Below you will find 6 crystals that contain gallium, together with their volume per atom and density. These numbers were calculated using VASP and B3LYP. Bear in mind that the mean atomic mass needs no calculation of this kind, since it comes straight from the formula.

<table>
<tr><th>crystal</th><th>structure</th><th>volume per atom (Å³)</th><th>mean atomic mass (u)</th><th>density (g/cm³)</th></tr>
<tr><td>GaSb</td><td>zinc blende</td><td>30.29</td><td>95.7</td><td>5.2</td></tr>
<tr><td>GaAs</td><td>zinc blende</td><td>24.01</td><td>72.3</td><td>5.0</td></tr>
<tr><td>GaF</td><td>zinc blende</td><td>23.54</td><td>44.4</td><td>3.1</td></tr>
<tr><td>GaP</td><td>zinc blende</td><td>21.23</td><td>50.3</td><td>3.9</td></tr>
<tr><td>GaAs</td><td>rock salt</td><td>20.28</td><td>72.3</td><td>5.9</td></tr>
<tr><td>GaN</td><td>zinc blende</td><td>11.75</td><td>41.9</td><td>5.9</td></tr>
</table>

The largest volume per atom in this table is that of GaSb, 30.29 Å³, while the smallest is that of GaN, 11.75 Å³. In most cases, a crystal whose mean atomic mass is higher also has a larger volume per atom. Compare GaAs (rock salt) with GaF. Although GaAs (rock salt) has the higher mean atomic mass of the two (72.3 u and 44.4 u), its volume per atom of 20.28 Å³ is smaller than the 23.54 Å³ of GaF. Look at GaN 11.75 Å³, GaP 21.23 Å³, GaAs (zinc blende) 24.01 Å³, GaSb 30.29 Å³. Here one element is replaced by the next one down its group each time, and the volume per atom goes up with every step.